### Surface energy, mean nearest-neighbour distance and work function of films with (100) faces

Calculated surface energy, mean nearest-neighbour distance and work function are given for 8 films with (100) faces. The calculations were done with WC in SIESTA.

```
crystal        crystal structure   film  surface energy (J/m²)  mean nearest-neighbour distance (Å)  work function (eV)
La2Sb(100)                I4/mmm  9.1 Å                   1.01                                3.252               2.152
LaRhGe3(100)                I4mm  4.4 Å                   1.17                                2.623               4.136
Cu3Sn(100)                  Pmmn  8.5 Å                   1.35                                2.608               4.563
Al4CuPt(100)                I422  6.1 Å                   1.65                                2.512               4.255
ZrCuSiP(100)              P4/nmm  7.1 Å                   2.11                                2.428               4.552
CaBe2Ge2(100)             P4/nmm  3.9 Å                   1.22                                2.397               3.780
Co2SiGe(100)                P2_1  8.9 Å                   1.79                                2.322               4.462
TiWO4(100)                 I-4m2  3.9 Å                   1.00                                1.857               3.895
```

In most cases, a higher surface energy goes with a larger work function. Exceptions may occur. Co2SiGe(100) is an exception. Its surface energy is higher than that of Cu3Sn(100) (1.79 J/m² against 1.35 J/m²). Yet its work function, 4.462 eV, is smaller than that of Cu3Sn(100), 4.563 eV. The surface energy ranges from 1.00 J/m² for TiWO4(100) to 2.11 J/m² for ZrCuSiP(100).